**Computed lattice parameter c, elastic constant C12, entropy at 298 K and shear modulus of some crystals with the hcp structure**

Calculations with PBEsol in Quantum ESPRESSO 7.5 give the lattice parameter c, elastic constant C12, entropy at 298 K and shear modulus of the 11 crystals with the hcp structure collected in the table.

<table>
<tr><th>crystal</th><th>c (Å)</th><th>C12 (GPa)</th><th>entropy at 298 K (J/(K·mol of atoms))</th><th>shear modulus (GPa)</th></tr>
<tr><td>La</td><td>5.9659</td><td>12</td><td>61.0</td><td>13</td></tr>
<tr><td>Sr</td><td>6.8894</td><td>11</td><td>54.6</td><td>7</td></tr>
<tr><td>Au</td><td>4.8017</td><td>169</td><td>48.0</td><td>31</td></tr>
<tr><td>Zr</td><td>5.1239</td><td>70</td><td>40.9</td><td>32</td></tr>
<tr><td>Pd</td><td>4.5646</td><td>192</td><td>37.2</td><td>44</td></tr>
<tr><td>Re</td><td>4.4432</td><td>291</td><td>36.3</td><td>188</td></tr>
<tr><td>Sc</td><td>5.0752</td><td>39</td><td>34.0</td><td>35</td></tr>
<tr><td>Tc</td><td>4.3563</td><td>244</td><td>32.5</td><td>154</td></tr>
<tr><td>Os</td><td>4.3089</td><td>241</td><td>31.8</td><td>283</td></tr>
<tr><td>Ti</td><td>4.5852</td><td>93</td><td>31.7</td><td>45</td></tr>
<tr><td>Be</td><td>3.5581</td><td>32</td><td>8.8</td><td>160</td></tr>
</table>

- Crystals with a higher shear modulus mostly have a higher elastic constant C12 as well.
- Compare Be with Au. The shear modulus of Be is 160 GPa, that of Au 31 GPa, and yet the elastic constant C12 of Be (32 GPa) is lower than that of Au (169 GPa).
- The highest elastic constant C12 in the table belongs to Re, at 291 GPa, and the lowest to Sr, at 11 GPa.